## Computed net spin moment per atom and density of states near the Fermi level of selected crystals of three elements

This table contains 6 crystals of three elements together with their net spin moment per atom and density of states near the Fermi level, each calculated with SCAN as implemented in VASP 6.6.1. Prior to these calculations, the crystal structures were relaxed with r2SCAN.

```
crystal	net moment per atom (μB)	DOS within 0.2 eV of the Fermi level (states/eV per atom)
Co6NiPt (Pmm2)	1.496	0.773
Co6NiPd (Pmm2)	1.492	0.760
Cs2MoBr6 (Fm-3m)	0.222	0.706
CoNiS2 (R-3m)	0.207	0.572
TiNbO4 (I-4m2)	0.111	0.429
TiTaO4 (I-4m2)	0.136	0.340
```

- Among the listed crystals, the density of states near the Fermi level is highest for Co6NiPt (0.773 states/eV per atom) and lowest for TiTaO4 (0.340 states/eV per atom).
- For most pairs of crystals in the table, the one with the higher density of states near the Fermi level also has the larger net spin moment per atom.
- One deviation concerns TiNbO4 and TiTaO4: with 0.429 states/eV per atom against 0.340 states/eV per atom, TiNbO4 has the higher density of states near the Fermi level, yet its net spin moment per atom, 0.111 μB, is smaller than the 0.136 μB of TiTaO4.
- A mean density of states near the Fermi level of 0.702 states/eV per atom is found for the 3 crystals that contain nickel, and one of 0.492 states/eV per atom for the rest.